For 12 crystals that contain nickel we compute the Fermi velocity and maximum atomic spin moment with PBE in VASP 6.6.1. The table gives the values. The formula fixes the mean atomic mass, so this column is not a calculated result.

| crystal | structure | mean Fermi velocity (×10⁵ m/s) | max. spin moment of an atom (μB) | mean atomic mass (u) |
|---|---|---|---|---|
| FeNi3 | P-6m2 | 2.5 | 2.484 | 58.0 |
| CoNi2Cu | Cmmm | 2.3 | 1.714 | 60.0 |
| MnTlNi2 | Heusler | 4.5 | 3.660 | 94.2 |
| FeCoNi2 | F-43m | 2.2 | 2.712 | 58.0 |
| FeCoNiPt | P4mm | 2.7 | 2.804 | 92.1 |
| CoNiPt | P3m1 | 3.1 | 1.864 | 104.2 |
| CoNiPCl | P3m1 | 3.0 | 1.867 | 46.0 |
| NiRu | Cmmm | 2.8 | 0.088 | 79.9 |
| NiO | P6_3/mmc | 2.2 | 1.334 | 37.3 |
| Co2NiCu | Pmm2 | 2.6 | 1.699 | 60.0 |
| Ni2AgAu | C2/m | 2.8 | 0.434 | 105.6 |
| CoNiO2 | P4/mmm | 1.6 | 2.384 | 37.4 |

- The Fermi velocity is highest for MnTlNi2, at 4.5 ×10⁵ m/s, and lowest for CoNiO2, at 1.6 ×10⁵ m/s.
- Crystals with a higher Fermi velocity mostly have a higher mean atomic mass as well.
- A case that does not fit is the comparison of CoNiPCl (Fermi velocity 3.0 ×10⁵ m/s, mean atomic mass 46.0 u) with CoNi2Cu (Fermi velocity 2.3 ×10⁵ m/s, mean atomic mass 60.0 u), where the higher Fermi velocity is accompanied by a lower mean atomic mass.